Calculations with LDA, carried out in CP2K, give the density, lattice parameter a and shear modulus of the 11 crystals of space group P4/mmm that contain selenium listed below.

```
crystal      density (g/cm³)  a (Å)  shear modulus (GPa)
MgHgTeSe                 7.4   4.07                29.85
CdSnTeSe                 7.0   4.17                27.93
Cd2SeS                   6.7   3.88                37.21
ZnSnTeSe                 6.7   4.03                28.37
Zn2Sn2TeSe3              6.6   5.64                31.75
GaInSe2                  6.5   3.96                26.21
GeSnTeSe                 6.4   4.16                37.97
Ge2Sn2TeSe3              6.3   5.80                37.84
Ge2TeSe                  6.3   4.04                49.95
GeSnSe2                  6.2   4.05                42.63
Ge2SeS                   5.4   3.83                54.37
```

The shear modulus spans from 26.21 GPa for GaInSe2 up to 54.37 GPa for Ge2SeS. Where the shear modulus is higher, the density is mostly lower.

MgHgTeSe and GaInSe2 run against this tendency: the shear modulus of MgHgTeSe is higher (29.85 GPa against 26.21 GPa), yet its density is higher (7.4 g/cm³ against 6.5 g/cm³). A mean shear modulus of 44.55 GPa is found for the 5 crystals that contain germanium, compared with 30.22 GPa for the others.